The table collects the calculated ionisation energy and band gap of 16 films with (11-20) faces, obtained with PBE+D3 as implemented in GPAW 26.7.0. The crystal structures had previously been relaxed with PBEsol.

```
crystal           crystal structure             film  ionisation energy (eV)  band gap (eV)
BiSb3(11-20)                    R3m            6.6 Å                    4.34            0.2
GaBSb2(11-20)                  P3m1            7.9 Å                    4.42            0.4
Mg2AsCl(11-20)                  R3m            6.5 Å                    4.64            0.6
SnGeSiC(11-20)                 P3m1            3.7 Å                    4.70            0.8
MgGeN2(11-20)                  P3m1            9.6 Å                    4.80            0.9
GaAlSb2(11-20)                  R3m            4.3 Å                    4.96            1.2
SiC(11-20)                 wurtzite  9.2 Å, H-capped                    5.10            2.8
GaIn2P3(11-20)                 P3m1            4.1 Å                    5.38            1.9
Hg2AsI(11-20)                   R3m            6.8 Å                    5.39            1.7
Zn2TeSe(11-20)                 P3m1            8.3 Å                    5.50            2.0
GaInP2(11-20)                  P3m1            6.0 Å                    5.52            1.1
Mg2ZnCdO4(11-20)               P3m1            5.0 Å                    5.64            1.8
AlP(11-20)                 wurtzite           11.6 Å                    5.66            1.9
AlGaInP3(11-20)                P3m1            4.0 Å                    5.70            2.0
CdZnS2(11-20)                  P3m1            9.8 Å                    6.10            2.0
ZnS(11-20)                 wurtzite            5.7 Å                    6.25            2.9
```

Values of the ionisation energy range from 4.34 eV for BiSb3(11-20) to 6.25 eV for ZnS(11-20). A broad positive relation between band gap and ionisation energy is seen: the crystals with a larger band gap mostly show a higher ionisation energy. One deviation is seen for SiC(11-20) compared with Mg2ZnCdO4(11-20): the band gap is larger for SiC(11-20) (2.8 eV) than for Mg2ZnCdO4(11-20) (1.8 eV), whereas the ionisation energy of SiC(11-20) (5.10 eV) is lower than that of Mg2ZnCdO4(11-20) (5.64 eV).